This exercise uses 13 films with (10-10) faces that contain silver. Their density of states near the Fermi level, mean nearest-neighbour distance and work function come from calculations with PBEsol in VASP.

<table>
<tr><th>crystal</th><th>crystal structure</th><th>film</th><th>DOS within 0.2 eV of the Fermi level (states/eV per atom)</th><th>mean nearest-neighbour distance (Å)</th><th>work function (eV)</th></tr>
<tr><td>CuAg3(10-10)</td><td>–</td><td>10 Å, Cu at the surface</td><td>0.297</td><td>2.689</td><td>4.6</td></tr>
<tr><td>Sc2ZnAgGe2(10-10)</td><td>–</td><td>8 Å, Zn at the surface</td><td>0.772</td><td>2.649</td><td>4.0</td></tr>
<tr><td>Zn3Ag2(10-10)</td><td>–</td><td>12 Å, Ag at the surface</td><td>0.341</td><td>2.652</td><td>4.8</td></tr>
<tr><td>AgAuPd2Sn2(10-10)</td><td>P-3m1</td><td>4.0 Å</td><td>0.481</td><td>2.635</td><td>4.4</td></tr>
<tr><td>Ag3Au(10-10)</td><td>–</td><td>10 Å, Au at the surface</td><td>0.277</td><td>2.807</td><td>5.0</td></tr>
<tr><td>Sc2CdAgGe2(10-10)</td><td>–</td><td>8 Å, Cd at the surface</td><td>0.716</td><td>2.694</td><td>4.3</td></tr>
<tr><td>Sc2AgAuGe2(10-10)</td><td>–</td><td>8 Å, Au at the surface</td><td>0.512</td><td>2.655</td><td>4.1</td></tr>
<tr><td>Ag(10-10)</td><td>–</td><td>10 Å, Ag at the surface</td><td>0.289</td><td>2.819</td><td>4.5</td></tr>
<tr><td>Al9Cu7Ag2(10-10)</td><td>–</td><td>7 Å, Ag at the surface</td><td>0.302</td><td>2.499</td><td>4.4</td></tr>
<tr><td>ScAgGe(10-10)</td><td>P-62m</td><td>15.7 Å</td><td>0.414</td><td>2.670</td><td>4.3</td></tr>
<tr><td>In3Ag2(10-10)</td><td>P-3m1</td><td>12.2 Å</td><td>0.479</td><td>2.816</td><td>4.2</td></tr>
<tr><td>MgAl2AgAu2(10-10)</td><td>P-3m1</td><td>11.6 Å</td><td>0.300</td><td>2.634</td><td>4.7</td></tr>
<tr><td>Cu2Ag(10-10)</td><td>P-3m1</td><td>11.7 Å</td><td>0.286</td><td>2.507</td><td>4.6</td></tr>
</table>

Of all the crystals, Ag3Au(10-10) has the largest work function. It is 5.0 eV. At the other end stands Sc2ZnAgGe2(10-10), with 4.0 eV. Sort the crystals by work function. The density of states near the Fermi level then mostly falls. So a larger work function tends to mean a lower density of states near the Fermi level.

Not every pair follows the trend. Take Zn3Ag2(10-10) and Ag(10-10), with a work function of 4.8 eV and 4.5 eV. The density of states near the Fermi level values are 0.341 states/eV per atom and 0.289 states/eV per atom. So the density of states near the Fermi level of Zn3Ag2(10-10) is higher, against the trend. Split the table in two. The 4 crystals that contain germanium have a mean work function of 4.2 eV. The rest have 4.6 eV.